### Calculated net spin moments per atom of crystals of space group Fm-3m

For 11 crystals of space group Fm-3m, we collect here the net spin moments per atom as calculated with PBE using SIESTA. Note on the columns: the mean atomic mass is derived from the formula, not from the calculations.

| crystal | net moment per atom (μB) | mean atomic mass (u) |
|---|---|---|
| MnNi6O8 | 0.9 | 36 |
| Ni3Pd | 0.6 | 71 |
| La2FeCoO6 | 0.5 | 49 |
| Cs2TlFeF6 | 0.5 | 64 |
| TaFePb2S6 | 0.4 | 84 |
| Rb2NaCrF6 | 0.3 | 36 |
| Sr2VCrO6 | 0.3 | 37 |
| Ca2ZrFeO6 | 0.2 | 32 |
| Ba2NiMoO6 | 0.2 | 53 |
| K2CuWF6 | 0.0 | 44 |
| Ba2VSbO6 | 0.0 | 54 |

The mean atomic mass does not follow the net spin moment per atom in any clear way across this set. On average, the net spin moment per atom comes to 0.6 μB for the 3 crystals that contain nickel and to 0.3 μB for the others.